The following table holds results for 9 point defects in crystals that contain indium, namely their distance to the site's neighbours and change in volume per atom. These were computed with PBE in Quantum ESPRESSO.

```
crystal    crystal structure                      defect  mean distance to neighbours (Å)  change in volume (%)
AlInCu2O4              P-3m1  Pb-doped, cell of 32 atoms                             2.33                   7.3
GaIn4Sb5                 R3m                      20% Te                             2.98                   3.9
Sc4InN5                 R-3m                       20% C                             2.35                   2.3
InSb             zinc blende  Pb-doped, cell of 32 atoms                             2.98                   1.2
Ga3InP4                P-43m                    12.5% Si                             2.45                   1.0
Al3InN4                 P3m1  Cd-doped, cell of 32 atoms                             2.18                  -0.2
InAg3                  P-6m2                    8.33% Au                             3.01                  -0.4
CaIn2               P6_3/mmc  Sc-doped, cell of 36 atoms                             3.48                  -1.2
Sc5In2N7                R-3m                      20% Ti                             2.19                  -2.5
```

The largest distance to the site's neighbours in the table belongs to Sc-doped CaIn2 (3.48 Å), and the smallest to Cd-doped Al3InN4 (2.18 Å). In this table, the change in volume per atom and the distance to the site's neighbours show no clear relation to each other. If only the 3 crystals that contain nitrogen are considered, the mean distance to the site's neighbours is 2.24 Å. The remaining crystals give a mean of 2.87 Å.